## Band gaps of crystals that contain antimony

This table holds calculated values of the band gaps for 10 crystals that contain antimony. The calculations were done in VASP at the r2SCAN+D3(BJ) level. We take the crystal structures as relaxed earlier with PBE+D3(BJ). The mean atomic mass is simply worked out from the formula, so it is not a result of the calculations.

```
crystal            band gap (eV)  mean atomic mass (u)
B6SbN5 (Cm)                0.000                 21.39
GeSb2O5 (Imm2)             0.431                 49.52
SbSBr (Pnma)               1.908                 77.91
BiSb6AsSe12 (Pm)           0.165                 98.11
Sb4Te3Se3 (P2/m)           0.000                110.68
In2SbAsTe5Se (Pm)          0.000                114.33
Bi4Sb4TeSe11 (Pm)          0.187                115.96
In2Sb2Te5Se (Cm)           0.000                119.01
Sb2Te3 (R-3m)              0.000                125.26
BiSbI6 (R-3)               2.348                136.52
```

For this set of crystals, the band gap and the mean atomic mass vary without any clear link between them. If we separate out the 5 crystals that contain tellurium, their band gap averages 0.037 eV. For the rest, the average is 0.970 eV.